The volume per atom and formation energy below were calculated for 12 crystals that contain hafnium with PBEsol, using GPAW.

```
crystal	structure	volume per atom (Å³)	formation energy (eV/atom)
HfTiCN	P3m1	10.84	-1.22
Hf3NbN4	Pm-3m	11.20	-1.71
ZrHfSn2O8	P2_1	12.39	-2.60
SrHfO3	Pnma	13.56	-3.42
Hf2SnPbO6	P4/mmm	13.97	-2.47
HfTi2MoSi4	Pm	14.91	-0.69
Hf3C2	P6_3/mmc	14.94	-0.77
HfNiSi4	R-3m	15.32	-0.42
Zr2HfTiSi8	Amm2	15.67	-0.70
ZrHfSiGe	Pmmm	17.90	-0.59
ZrHf2TiS8	I-4	19.69	-1.33
Hf5Ge3PbC3	P3m1	19.74	-0.02
```

The formation energy is highest for Hf5Ge3PbC3, at -0.02 eV/atom, and lowest for SrHfO3, at -3.42 eV/atom. The formation energy is mostly higher where the volume per atom is larger. ZrHf2TiS8 and HfTi2MoSi4 break the pattern. The volume per atom of ZrHf2TiS8 is larger (19.69 Å³ against 14.91 Å³), but its formation energy is lower (-1.33 eV/atom against -0.69 eV/atom). Another exception: SrHfO3 has a larger volume per atom than HfTiCN (13.56 Å³ against 10.84 Å³) and still a lower formation energy (-3.42 eV/atom against -1.22 eV/atom).